# Table of outward shift of the neighbours, density of states near the Fermi level and maximum shift of a host atom for aluminium vacancies

This page collects calculated outward shift of the neighbours, density of states near the Fermi level and maximum shift of a host atom for 10 aluminium vacancies. The calculations were carried out in VASP at the PBEsol level.

| crystal | crystal structure | defect | mean outward shift of neighbours (Å) | DOS within 0.4 eV of the Fermi level (states/eV per atom) | max. shift of a host atom (Å) |
|---|---|---|---|---|---|
| Li2AlPd | F-43m | Al vacancy, cell of 63 atoms | -0.23 | 0.4 | 0.7 |
| Al2CoRu | Heusler | Al vacancy, cell of 31 atoms | -0.05 | 0.9 | 0.1 |
| MnAlGe | P4/nmm | Al vacancy, cell of 23 atoms | -0.05 | 0.5 | 0.1 |
| Al7Cu | C2/m | Al vacancy (site 3 of 4), cell of 23 atoms | -0.05 | 0.4 | 0.3 |
| Al3Pt2 | P-3m1 | Al vacancy (6-fold site), cell of 29 atoms | -0.04 | 0.2 | 0.0 |
| TaMnAl10 | P312 | Al vacancy (site 2 of 5), cell of 35 atoms | -0.02 | 0.4 | 0.2 |
| Al2NiRu | P4/mmm | Al vacancy, cell of 31 atoms | -0.02 | 0.5 | 0.1 |
| TiAl2 | Cmmm | Al vacancy (site 1 of 3), cell of 35 atoms | -0.02 | 0.6 | 0.1 |
| Ti4AlCdC2 | P-6m2 | Al vacancy, cell of 31 atoms | 0.00 | 0.6 | 0.0 |
| Al2Cu | antifluorite | Al vacancy, cell of 23 atoms | 0.02 | 0.3 | 0.0 |

When the crystals are compared by maximum shift of a host atom, those with the larger values are mostly found to have a smaller outward shift of the neighbours. This does not hold for every pair. The Al vacancy in TaMnAl10 has a larger maximum shift of a host atom than the Al vacancy in Al2CoRu (0.2 Å against 0.1 Å), but a larger outward shift of the neighbours (-0.02 Å against -0.05 Å).

Another exception is given by the Al vacancy in Al2NiRu and the Al vacancy in Al3Pt2. The larger maximum shift of a host atom is found for the Al vacancy in Al2NiRu (0.1 Å against 0.0 Å), but its outward shift of the neighbours of -0.02 Å is larger than the -0.04 Å of the Al vacancy in Al3Pt2. The outward shift of the neighbours of the Al vacancy in Al2Cu, 0.02 Å, is the largest value in the table. At the other end, -0.23 Å is obtained for the Al vacancy in Li2AlPd.